All values in the table are calculated results: the transverse speed of sound, longitudinal speed of sound and Young's modulus of 6 crystals of space group Pmmn, obtained with PBE in VASP 6.6.1.

```
crystal,transverse speed of sound (km/s),longitudinal speed of sound (km/s),Young's modulus (GPa)
BaSrCl4,1.925,3.82,32
CaCdF4,2.674,5.34,87
MgCo2O4,2.949,6.55,119
Ni3Si2Ge,2.877,5.83,152
NiSi,3.236,6.44,172
ScInN2,4.056,7.06,262
```

Most of the time, the crystals whose transverse speed of sound is higher are also the ones whose Young's modulus is higher. MgCo2O4 and Ni3Si2Ge depart from this pattern. The transverse speed of sound is higher for MgCo2O4 (2.949 km/s) than for Ni3Si2Ge (2.877 km/s), yet the Young's modulus of MgCo2O4, at 119 GPa, is lower than the 152 GPa found for Ni3Si2Ge. Of all the crystals in the table, ScInN2 has the highest transverse speed of sound (4.056 km/s) and BaSrCl4 the lowest (1.925 km/s).